Calculated band gaps of crystals with the rock-salt structure

Listed below are 8 crystals with the rock-salt structure with their band gaps, as obtained from RPBE calculations in PySCF. Lattice parameters and atomic positions come from an earlier relaxation with PBE. The mean atomic mass is not a calculated result. It follows from the chemical formula.

| crystal | band gap (eV) | mean atomic mass (u) |
|---|---|---|
| LiH | 2.70 | 3.97 |
| KH | 3.41 | 20.05 |
| LiCl | 6.43 | 21.20 |
| GaN | 0.44 | 41.87 |
| CdTe | 0.00 | 120.00 |
| LaTe | 0.00 | 133.25 |
| ErSb | 0.00 | 144.51 |
| YbTe | 0.00 | 150.32 |

A larger band gap mostly goes with a lower mean atomic mass in this set. An exception is LiCl: its band gap is larger than that of LiH (6.43 eV against 2.70 eV), but its mean atomic mass is higher (21.20 u against 3.97 u).